# Table of calculated Poisson's ratio and lattice parameter a for crystals of space group Pnnm

For 11 crystals of space group Pnnm, the Poisson's ratio and lattice parameter a given in the table were obtained from PET-MAD-S 1.6 calculations performed with UPET 0.3.1.

\begin{tabular}{lrr}
\hline
crystal & Poisson's ratio & a (Å) \\
\hline
Pd2Si & 0.38 & 4.346 \\
RuMoN2 & 0.31 & 4.881 \\
Mg3Al2S6 & 0.29 & 6.054 \\
ZrMoN2 & 0.27 & 5.153 \\
RuSe2 & 0.23 & 4.890 \\
RuSb2 & 0.21 & 5.997 \\
RuAs2 & 0.18 & 5.452 \\
FeTe2 & 0.18 & 5.222 \\
OsAs2 & 0.18 & 5.434 \\
FeS2 & 0.17 & 4.417 \\
FeAs2 & 0.16 & 5.271 \\
\hline
\end{tabular}

The data do not reveal a clear dependence of the lattice parameter a on the Poisson's ratio. The Poisson's ratio ranges from 0.16 for FeAs2 to 0.38 for Pd2Si.